# Crystals of three elements: net spin moment per atom, degree of spin polarisation near the Fermi level and density of states near the Fermi level

The table lists the net spin moment per atom, degree of spin polarisation near the Fermi level and density of states near the Fermi level of 9 crystals of three elements, calculated with LDA in SIESTA. All structures were relaxed with r2SCAN before these calculations. The mean atomic mass is not a result of the calculations but follows from the formula.

```
crystal,net moment per atom (μB),degree of spin polarisation (%),DOS within 0.2 eV of the Fermi level (states/eV per atom),mean atomic mass (u)
ZrCoF6 (Fm-3m),0.375,100.00,0.9,33.0
CsCoCl3 (P6_3/mmc),0.599,99.87,1.0,59.6
NaNiO2 (C2/m),0.249,73.01,0.3,28.4
FeCo3Ni (R3m),1.570,64.64,1.2,58.3
TiNbO4 (I-4m2),0.093,54.06,0.7,34.1
Mn6AlNi (Pm-3),1.946,33.25,1.8,51.9
Mg2FeBr6 (Fm-3m),0.425,24.64,0.8,64.9
Zr4CrN5 (I4/m),0.272,23.72,0.4,48.7
Co6NiIr (P-6m2),1.271,13.51,1.1,75.6
```

Mn6AlNi has the highest density of states near the Fermi level in the table, 1.8 states/eV per atom, and NaNiO2 the lowest, 0.3 states/eV per atom. The table shows a tendency for the net spin moment per atom to increase with the density of states near the Fermi level. ZrCoF6 and Mg2FeBr6 go against this tendency: ZrCoF6 has the higher density of states near the Fermi level (0.9 states/eV per atom against 0.8 states/eV per atom), yet its net spin moment per atom is smaller (0.375 μB against 0.425 μB).